**Table of minimum direct gap and effective electron mass for crystals of space group P4/mmm that contain oxygen**

This table gives 8 crystals of space group P4/mmm that contain oxygen with their minimum direct gap and effective electron mass, calculated in GPAW with PBEsol. Mean atomic mass is taken from the formula alone.

| crystal | minimum direct gap (eV) | mean atomic mass (u) | electron mass (mₑ) |
|---|---|---|---|
| HfSnSO2 | 0.65 | 72.25 | 0.122 |
| KLaMg2O4 | 1.22 | 36.33 | 0.340 |
| BaSr2Sn3O9 | 1.89 | 54.18 | 0.187 |
| Sr2CaTi3O9 | 2.25 | 33.53 | 0.540 |
| Y2ScAlO6 | 2.35 | 34.57 | 0.485 |
| KHf2BiO6 | 2.71 | 70.11 | 0.434 |
| Ba3Hf2SnO9 | 2.97 | 68.78 | 0.438 |
| Sr3ZrHf2O9 | 3.71 | 57.00 | 0.505 |

- Sr3ZrHf2O9 has the largest minimum direct gap at 3.71 eV. HfSnSO2 has the smallest minimum direct gap at 0.65 eV.
- Minimum direct gap tends to be larger where effective electron mass is larger.
- Compare Sr2CaTi3O9 and Ba3Hf2SnO9. Sr2CaTi3O9 has a larger effective electron mass (0.540 mₑ vs 0.438 mₑ), but its minimum direct gap is smaller: 2.25 eV vs 2.97 eV.